**Computed maximum atomic spin moment and gap between filled and empty levels for a set of point defects in crystals that contain caesium**

The table lists the maximum atomic spin moment and gap between filled and empty levels of 10 point defects in crystals that contain caesium, calculated with PBE in GPAW 26.7.0. The crystal structures were relaxed beforehand with PBEsol.

```
crystal       crystal structure                                                                defect  max. spin moment of an atom (μB)  gap between filled and empty levels (eV)
CsLaS2                     R-3m  La vacancy, +2% biaxial strain in the (0001) plane, cell of 27 atoms                               0.2                                     0.000
Cs2Mg2I3Br3               P-6m2                                            Ag-doped, cell of 30 atoms                               0.2                                     0.000
Cs2Ni3P2I2                 Fmm2                                                              16.7% Cu                               0.1                                     0.000
Cs2Ge2Br3Cl3                 Cm                            Cl vacancy (1-fold site), cell of 29 atoms                               0.2                                     0.072
Cs2PbO3                    Cmcm                                                               16.7% N                               0.3                                     0.143
CsI3                       Pnma                                            Se-doped, cell of 32 atoms                               0.2                                     0.335
Cs3AlO3                  P2_1/c                                             P-doped, cell of 28 atoms                               0.3                                     0.542
CsCl                  CsCl type                                     Cl interstitial, cell of 33 atoms                               0.2                                     0.660
CsHF2                    I4/mcm                                     Cu interstitial, cell of 33 atoms                               0.5                                     0.982
Cs2LiGaH4F2                C2/m                                            Ti-doped, cell of 40 atoms                               0.7                                     1.067
```

Averaged over the 3 crystals that contain iodine, the gap between filled and empty levels is 0.112 eV. For the remaining crystals it is 0.495 eV. Where the maximum atomic spin moment is larger, the gap between filled and empty levels is mostly larger too. Cs2PbO3 with 16.7% N goes against this: its maximum atomic spin moment is larger than that of the Cl interstitial in CsCl (0.3 μB against 0.2 μB), yet its gap between filled and empty levels is smaller (0.143 eV against 0.660 eV).